# Maximum atomic spin moment, maximum gap near the Fermi level and change in volume per atom for a set of vanadium-doped crystals

This table summarizes calculated values of maximum atomic spin moment, maximum gap near the Fermi level and change in volume per atom for 7 vanadium-doped crystals. Each value comes from PBEsol, as implemented in the unnamed code.

```
crystal  crystal structure                     defect  max. spin moment of an atom (μB)  max. gap near the Fermi level (eV)  change in volume (%)
LaAlO3                R-3c  V-doped, cell of 40 atoms                             1.571                                1.50                 -0.51
CaMoO4              I4_1/a  V-doped, cell of 48 atoms                             0.148                                3.22                 -0.45
HfSiO4            I4_1/amd  V-doped, cell of 48 atoms                             0.712                                3.10                  1.16
Zr3GeO8              I-42m  V-doped, cell of 24 atoms                             0.851                                1.14                 -3.20
ZrTiO4                C2/m  V-doped, cell of 36 atoms                             0.653                                2.49                 -0.32
GeO2                  Pbcn  V-doped, cell of 24 atoms                             0.802                                1.71                  0.68
SrSnO3                Imma  V-doped, cell of 30 atoms                             0.814                                2.04                 -2.38
```

In terms of maximum gap near the Fermi level, the table spans from V-doped Zr3GeO8, at 1.14 eV, up to V-doped CaMoO4, at 3.22 eV. A larger maximum atomic spin moment generally goes along with a smaller maximum gap near the Fermi level in this set. Among the departures from this tendency is V-doped LaAlO3. Its maximum atomic spin moment of 1.571 μB exceeds the 0.851 μB of V-doped Zr3GeO8, whereas its maximum gap near the Fermi level (1.50 eV) is larger than the 1.14 eV found for V-doped Zr3GeO8.